We calculate the volume per atom and estimated Vickers hardness of 13 crystals of four elements with GFN1-xTB in tblite 0.8.0, and the table below gives the results.

```
crystal	structure	volume per atom (Å³)	estimated Vickers hardness (GPa)
Ga4SbAs2P	Pm	24.752	4.31
Ga3InSbP3	R3m	24.424	4.30
Ga4SbAsP2	Amm2	24.333	4.68
Ga5SbAs2P2	R3m	24.275	4.05
AlGaIn2P4	Pm	23.878	4.74
Ga2InAsP2	Cc	23.642	4.89
AlGaInAs3	Cm	23.546	2.94
AlGaInAs3	Cc	23.512	3.33
Ga5InAs3P3	Cm	23.416	5.00
Ga10SbAsP8	Pm	23.235	5.36
AlGa3As2P2	Pm	22.713	5.04
Al2Ga2AsP3	Fmm2	22.016	5.29
Al3Ga2AsP4	R3m	21.922	5.54
```

Al3Ga2AsP4 has the highest estimated Vickers hardness in the table, 5.54 GPa, and AlGaInAs3 (Cm) has the lowest estimated Vickers hardness, 2.94 GPa. As a tendency, the table pairs a larger volume per atom with a lower estimated Vickers hardness. Ga4SbAs2P and AlGaInAs3 (Cm) go against this tendency. The volume per atom of Ga4SbAs2P is larger (24.752 Å³ against 23.546 Å³), yet its estimated Vickers hardness is higher (4.31 GPa against 2.94 GPa). We find nearly the same volume per atom for Ga2InAsP2 and AlGaInAs3 (Cm), 23.642 Å³ and 23.546 Å³, while their values of estimated Vickers hardness, 4.89 GPa and 2.94 GPa, differ clearly. For the remaining crystals the mean estimated Vickers hardness is 4.90 GPa, while for the 6 that contain indium it is 4.20 GPa.

Calculations of this kind do not show whether all of these crystals can be made, and some exist only on paper.